**Crystals of space group P-3m1: Young's modulus and elastic constant C11**

Below are 9 crystals of space group P-3m1 with their Young's modulus and elastic constant C11. The values come from PET-OMAD-S calculations in UPET.

```
crystal   Young's modulus (GPa)  C11 (GPa)
Nb2VC3                      397     479.33
Cd2SnS3                      76     109.32
Cd3Pd2                       69     135.60
InCu2Au                      68     129.79
SrMg2Sb2                     62      74.70
GaIn2S3                      54      90.48
HfNb2                        54     147.25
Mg3Sb2                       51      77.66
K2PdC2                       41      36.94
```

The extremes of elastic constant C11 are Nb2VC3 with 479.33 GPa and K2PdC2 with 36.94 GPa. There is a general tendency for the Young's modulus to increase with the elastic constant C11. HfNb2 and Cd2SnS3 go against this: HfNb2 has the higher elastic constant C11 (147.25 GPa against 109.32 GPa), yet its Young's modulus is lower (54 GPa against 76 GPa).